# Table of c-axis Drude plasma energy, volume per atom and formation energy: crystals of space group P4/mmm

Calculated with PBEsol in the unnamed code, the c-axis Drude plasma energy, volume per atom and formation energy of 13 crystals of space group P4/mmm are collected in the table below.

| crystal | c-axis Drude plasma energy (eV) | volume per atom (Å³) | formation energy (eV/atom) |
|---|---|---|---|
| In4CuAu | 7.31 | 21.8 | -0.135 |
| Cu2RuMo | 2.57 | 12.9 | 0.280 |
| Al3NiRu2 | 4.39 | 12.8 | -0.669 |
| PtIrSi2 | 8.60 | 13.6 | -0.304 |
| In5Ag | 8.91 | 23.7 | 0.002 |
| In2CuIr | 4.66 | 16.5 | 0.041 |
| CuSn3 | 8.63 | 22.2 | 0.064 |
| InCuSn2 | 9.00 | 22.2 | 0.197 |
| InAg2Au | 7.84 | 17.8 | -0.112 |
| Ag2PtIr | 4.11 | 15.5 | 0.335 |
| AgPt5 | 4.61 | 15.3 | 0.012 |
| Al3Co2Ru | 3.65 | 12.0 | -0.616 |
| NiAgIr2 | 5.80 | 13.8 | 0.423 |

The c-axis Drude plasma energy ranges from 2.57 eV for Cu2RuMo to 9.00 eV for InCuSn2. The c-axis Drude plasma energy and the volume per atom mostly rise together across the table. The tendency fails for PtIrSi2 and In2CuIr. Although PtIrSi2 has the higher c-axis Drude plasma energy, 8.60 eV against 4.66 eV, its volume per atom of 13.6 Å³ is smaller than the 16.5 Å³ of In2CuIr. The 3 crystals that contain ruthenium have a mean c-axis Drude plasma energy of 3.54 eV, the others one of 6.95 eV. PtIrSi2 and CuSn3 match closely in c-axis Drude plasma energy (8.60 eV, 8.63 eV) yet not in volume per atom (13.6 Å³, 22.2 Å³).